For 6 crystals of space group P3m1 that contain carbon, we calculated the band gaps with PBE, using ABINIT. The results are given below. All structures used here were relaxed beforehand with LDA. No calculation enters the mean atomic mass, which is fixed by the chemical formula.

| crystal | mean atomic mass (u) | band gap (eV) |
|---|---|---|
| TaWC2 | 97.2 | 0.00 |
| TaWCN | 97.7 | 0.00 |
| ZrSi7C8 | 24.0 | 0.95 |
| TiSi7C8 | 21.3 | 0.99 |
| HfSi7C8 | 29.4 | 1.07 |
| Si7GeC8 | 22.8 | 1.52 |

A higher mean atomic mass is, in most cases, accompanied by a smaller band gap. The trend does not hold for HfSi7C8 and ZrSi7C8. Although the mean atomic mass of HfSi7C8 is higher (29.4 u compared with 24.0 u), its band gap is larger, at 1.07 eV against 0.95 eV. In the series TiSi7C8 0.99 eV, ZrSi7C8 0.95 eV, HfSi7C8 1.07 eV, the band gap does not change in one direction down the group.